Work function and density of states near the Fermi level across films with (11-20) faces

14 films with (11-20) faces listed. Their work function and density of states near the Fermi level were calculated with PBE, run in CP2K. Note on geometry. Relaxed earlier with PBEsol, a different method.

| crystal | crystal structure | film | work function (eV) | DOS within 0.2 eV of the Fermi level (states/eV per atom) |
|---|---|---|---|---|
| LiOsO3(11-20) | R3c | 7.6 Å | 5.2 | 0.427 |
| CoCuSi4(11-20) | R-3m | 3.9 Å | 4.5 | 0.386 |
| TaP(11-20) | WC type | 13.1 Å | 4.2 | 0.408 |
| TaC(11-20) | WC type | 10.6 Å | 4.1 | 0.594 |
| NbSiC2(11-20) | P6_3mc | 4.8 Å | 4.0 | 0.230 |
| TaWC(11-20) | P3m1 | 4.6 Å | 3.8 | 0.789 |
| Ta2C(11-20) | CdI2 type | 7.7 Å | 3.6 | 0.622 |
| TiNbCN(11-20) | R3m | 7.7 Å | 3.6 | 0.462 |
| Hf4C3N(11-20) | R-3m | 4.9 Å | 3.5 | 0.467 |
| BaPtSb(11-20) | P-6m2 | 4.5 Å | 3.4 | 0.894 |
| TiNbAlC(11-20) | P-6m2 | 6.1 Å | 3.4 | 0.652 |
| TiAl(11-20) | WC type | 10.0 Å | 3.3 | 0.811 |
| Zr3Hf(11-20) | P-6m2 | 4.8 Å | 3.3 | 1.522 |
| ZrTi2NbN4(11-20) | R3m | 4.6 Å | 3.3 | 0.584 |

- Work function and density of states near the Fermi level tend to move in opposite directions here. There are exceptions.
- TaWC(11-20) and ZrTi2NbN4(11-20) go against this. Work function: 3.8 eV for TaWC(11-20), 3.3 eV for ZrTi2NbN4(11-20). Density of states near the Fermi level: 0.789 states/eV per atom for TaWC(11-20), 0.584 states/eV per atom for ZrTi2NbN4(11-20). So TaWC(11-20) has the larger work function but the higher density of states near the Fermi level.
- For density of states near the Fermi level, Zr3Hf(11-20) is at the top with 1.522 states/eV per atom and NbSiC2(11-20) at the bottom with 0.230 states/eV per atom.